The following table lists 8 crystals of three elements together with their density, volume per atom and effective electron mass, values that were obtained from PBEsol calculations carried out in the unnamed code. The column of mean atomic masses stands apart from the rest, as these values follow from the formula rather than from the calculations.

| crystal | structure | density (g/cm³) | volume per atom (Å³) | electron mass (mₑ) | mean atomic mass (u) |
|---|---|---|---|---|---|
| Ti3CO8 | R3m | 1.99 | 19.7 | 1.20 | 23.63 |
| MgTiO3 | R3c | 3.93 | 10.2 | 1.81 | 24.03 |
| CaAl2Te4 | P-42m | 4.00 | 35.8 | 0.21 | 86.35 |
| SrMgF4 | P4/mmm | 4.02 | 12.9 | 0.52 | 31.32 |
| SbNO | I2_12_12_1 | 4.21 | 20.0 | 0.44 | 50.59 |
| BaZnF4 | Cmc2_1 | 5.23 | 14.7 | 0.52 | 46.45 |
| SrZrO3 | cubic perovskite | 5.35 | 14.1 | 0.49 | 45.37 |
| SnPb5O8 | P4_22_12 | 8.44 | 18.0 | 0.36 | 91.62 |

As a rough tendency, rather than a strict rule, the mean atomic mass is higher for those crystals whose density is higher. SrZrO3 runs against this tendency: its density of 5.35 g/cm³ is higher than that of CaAl2Te4 (4.00 g/cm³), yet its mean atomic mass, 45.37 u, is lower than the 86.35 u found for CaAl2Te4. The lower density of CaAl2Te4 compared with SrZrO3, despite its heavier atoms, follows from the volume per atom, which is 35.8 Å³ for CaAl2Te4 and only 14.1 Å³ for SrZrO3. MgTiO3 and CaAl2Te4 share almost the same density (3.93 g/cm³ as against 4.00 g/cm³), and yet the mean atomic mass of MgTiO3, 24.03 u, stands clearly apart from the 86.35 u of CaAl2Te4. Within this set, SnPb5O8 has the highest density, at 8.44 g/cm³, whereas Ti3CO8 has the lowest density, at 1.99 g/cm³.